### Change in volume per atom, substitution energy and distance to the site's neighbours across silver-doped crystals

We report change in volume per atom, substitution energy and distance to the site's neighbours of 9 silver-doped crystals, all computed with PBEsol using the unnamed plane-wave code.

```
crystal,crystal structure,defect,change in volume (%),substitution energy (eV),mean distance to neighbours (Å)
MgWO4,P2/c,"Ag-doped, cell of 24 atoms",3.05,6.596,2.2083
HfN,rock salt,"Ag-doped, cell of 54 atoms",0.57,4.958,2.3787
Ti4O5,I4/m,"Ag-doped, cell of 36 atoms",2.29,4.957,2.2742
ZnSiN2,Pna2_1,"Ag-doped, cell of 32 atoms",1.65,3.528,2.2023
Zn2Cd2HgS5,R3m,"Ag-doped, cell of 40 atoms",0.47,2.081,2.4914
MgZnTe2,R3m,"Ag-doped, cell of 32 atoms",0.40,1.302,2.7328
Nb3Au2,I4/mmm,"Ag-doped, cell of 25 atoms",-0.06,0.631,3.0103
ZrZn2,cubic Laves,"Ag-doped, cell of 24 atoms",1.04,0.510,2.6066
Ti,P6/mmm,"Ag-doped, cell of 36 atoms",-0.32,0.442,2.9487
```

Distance to the site's neighbours and change in volume per atom tend to move in opposite directions across the table. The trend does not hold for Ag-doped MgWO4 and Ag-doped ZnSiN2: with a larger distance to the site's neighbours (2.2083 Å against 2.2023 Å), Ag-doped MgWO4 has a larger change in volume per atom (3.05 % against 1.65 %). Ag-doped Nb3Au2 has the largest distance to the site's neighbours (3.0103 Å), Ag-doped ZnSiN2 the smallest (2.2023 Å). Only neutral defects are considered, with atoms exchanged with the pure elements.